For 9 crystals of space group P2_1/c that contain arsenic, the table gives the lattice parameter a and formation energy as obtained from r2SCAN calculations carried out with VASP 6.6.1.

```
crystal	a (Å)	formation energy (eV/atom)
TaAsO	6.0106	-1.3933
SrVAs2	6.8208	-0.8057
IrAs2	6.0935	-0.5740
PdPtAs4	6.0189	-0.4848
NiPtAs4	5.8839	-0.4246
AgPbAsS3	6.0477	-0.3565
MgAs2P2	5.2923	-0.3195
MgAs4	5.3757	-0.3105
RuAs4	5.0502	-0.2220
```

The formation energy and the lattice parameter a run roughly against each other: a higher formation energy usually comes with a smaller lattice parameter a. An exception is found in IrAs2 and TaAsO, where the crystal with the higher formation energy, IrAs2 (-0.5740 eV/atom against -1.3933 eV/atom), has the larger lattice parameter a, 6.0935 Å against 6.0106 Å. The largest lattice parameter a in the table belongs to SrVAs2 (6.8208 Å), the smallest to RuAs4 (5.0502 Å).